Gathered in the table are 11 crystals that contain titanium, together with their minimum direct gaps as calculated with VASP using r2SCAN0. The geometries entering these calculations stem from an earlier relaxation with PBEsol. Mean atomic masses are included for reference and follow from the formulas rather than from any calculation.

| crystal | structure | minimum direct gap (eV) | mean atomic mass (u) |
|---|---|---|---|
| ZrTiPb2O6 | R3m | 5.3 | 64.9 |
| Ba2TiPbO6 | Fm-3m | 4.1 | 62.6 |
| BaTi2PbO6 | R3m | 5.0 | 53.6 |
| ZrHf2TiO8 | Pm | 5.7 | 52.0 |
| Ba2ZrTiO6 | Fm-3m | 5.0 | 51.0 |
| SrTi2PbO6 | P4mm | 4.8 | 48.7 |
| HfTi2SnO8 | P2 | 5.9 | 43.4 |
| BaSrTi2O6 | P4mm | 4.7 | 41.7 |
| BaTiB2O6 | R-3 | 5.4 | 30.3 |
| Ti3GeO8 | Cmmm | 4.2 | 28.7 |
| MgTiO3 | R-3 | 6.4 | 24.0 |

Within this table, the mean atomic mass and the minimum direct gap show no clear relation to each other. Ba2TiPbO6 has the smallest minimum direct gap in the table, 4.1 eV, whereas that of MgTiO3, 6.4 eV, is the largest.